Data on crystals that contain cadmium: product of resistivity and mean free path and density

This table collects calculated product of resistivity and mean free path and density for 9 crystals that contain cadmium, obtained with PBEsol as implemented in VASP 6.6.1.

```
crystal   structure  resistivity × mean free path (×10⁻¹⁶ Ω m²)  density (g/cm³)
CdPt         P4/mmm                                       10.75             15.3
CdNi3C        Pm-3m                                       11.68              9.0
CdNi3P        Pm-3m                                       14.88              7.5
GaCd3N        Pm-3m                                       10.69              7.4
LaCd2Ge2      P-3m1                                       15.39              7.0
CdCuSi     P6_3/mmc                                        7.74              6.8
SrCd2Si2      P-3m1                                       14.51              5.0
NaCdSi       P4/nmm                                       17.33              4.0
Mg5Cd         P-62m                                       11.08              3.0
```

Sorting the entries by product of resistivity and mean free path gives no recognizable pattern in the density.